Crystals that contain gallium: calculated density of states near the Fermi level and Fermi velocity

The table lists the density of states near the Fermi level and Fermi velocity of 6 crystals that contain gallium, calculated with revTPSS in VASP. These calculations start from structures relaxed with another method, PBEsol. The column for mean atomic mass is derived from the formula alone.

| crystal | structure | DOS within 0.2 eV of the Fermi level (states/eV per atom) | mean Fermi velocity (×10⁵ m/s) | mean atomic mass (u) |
|---|---|---|---|---|
| LiGa2Pd | Heusler | 0.22 | 10.8 | 63.2 |
| GaBAsN | Pmm2 | 0.35 | 5.8 | 42.4 |
| LuGaIn2 | P4/mmm | 0.41 | 7.4 | 118.6 |
| Mn3Ga | I4/mmm | 0.75 | 3.1 | 58.6 |
| GaFe2Au | Heusler | 0.83 | 3.5 | 94.6 |
| GaFe2Co | Heusler | 0.92 | 3.3 | 60.1 |

Of all entries, GaFe2Co has the highest density of states near the Fermi level, 0.92 states/eV per atom, and LiGa2Pd the lowest, 0.22 states/eV per atom. Where the Fermi velocity is higher, the density of states near the Fermi level is usually lower. Compare LuGaIn2 and GaBAsN: the Fermi velocity is 7.4 ×10⁵ m/s for LuGaIn2 and 5.8 ×10⁵ m/s for GaBAsN, yet the density of states near the Fermi level of LuGaIn2, 0.41 states/eV per atom, is higher than that of GaBAsN, 0.35 states/eV per atom.